The values of elastic constant C12, elastic constant C44 and density below were calculated, not measured. They cover 11 crystals of space group F-43m that contain tin and were obtained with MACE-MPA-0 in MACE.

```
crystal,C12 (GPa),C44 (GPa),density (g/cm³)
NiCu2Sn,127.05,69,9.1
Mg4SiSnO8,117.58,98,4.1
Si7SnC8,142.65,189,3.8
MgAg4Sn,54.42,25,7.7
NiAu2Sn,125.96,21,13.7
Cu2AgSn,101.25,20,9.0
Mg4TiSnO8,110.10,86,4.1
LiMgAuSn,60.35,36,7.7
Co2NiSn,170.87,78,9.3
CuAgPtSn,119.93,32,11.9
CuAgAuSn,94.28,17,11.2
```

The density and the elastic constant C44 tend to move in opposite directions. One exception involves Co2NiSn and MgAg4Sn. Of the two, Co2NiSn has the higher density, 9.3 g/cm³ to 7.7 g/cm³. Its elastic constant C44, at 78 GPa, is higher than the 25 GPa of MgAg4Sn. The mean density is 5.9 g/cm³ among the 4 crystals that contain magnesium. It is 9.7 g/cm³ among the others. For the density, Si7SnC8 marks the low end of the table and NiAu2Sn the high end.